**Calculated effective hole mass and minimum direct gap of crystals of three elements**

Below are 18 crystals of three elements. Their effective hole mass and minimum direct gap come from calculations with SCAN in VASP. The relaxation of the structures was done beforehand, with rev-vdW-DF2.

```
crystal   structure  hole mass (mₑ)  minimum direct gap (eV)
ZnPtO2       P4/nmm            1.59                    1.134
MgPbO2         P4mm            1.29                    1.917
GeSnO2       Cmc2_1            0.96                    2.421
SnPbBr4        P2/m            0.95                    2.419
MgSn3O4        P4mm            0.92                    2.057
W3MoSe8        Pmm2            0.91                    1.225
CdSn3O4        P4mm            0.86                    1.405
MgSnS2         P4mm            0.74                    1.544
CdSnO2       P4/nmm            0.72                    1.440
Sn3Se2S4       P3m1            0.69                    1.405
GeSnO2       P2_1/m            0.59                    2.131
GeSnS2       Pmc2_1            0.56                    1.372
GeSnO2       Pmc2_1            0.55                    1.895
WMoTe4        P-6m2            0.51                    1.006
GeSnS2       P2_1/m            0.42                    1.114
GeSnSe2      Pmc2_1            0.36                    1.099
GeSnSe2      Cmc2_1            0.30                    0.354
GeSnSe2      P2_1/m            0.24                    0.946
```

The largest effective hole mass belongs to ZnPtO2, with 1.59 mₑ. The smallest effective hole mass belongs to GeSnSe2 (P2_1/m), with 0.24 mₑ. The effective hole mass and the minimum direct gap tend to rise together. A crystal with a larger effective hole mass usually has a larger minimum direct gap too. An exception is ZnPtO2. Its effective hole mass is larger than that of GeSnO2 (P2_1/m), at 1.59 mₑ against 0.59 mₑ. Its minimum direct gap is smaller, though, at 1.134 eV against 2.131 eV. A similar effective hole mass does not mean a similar minimum direct gap. MgSn3O4 and W3MoSe8 have 0.92 mₑ and 0.91 mₑ for effective hole mass. For minimum direct gap they have 2.057 eV and 1.225 eV.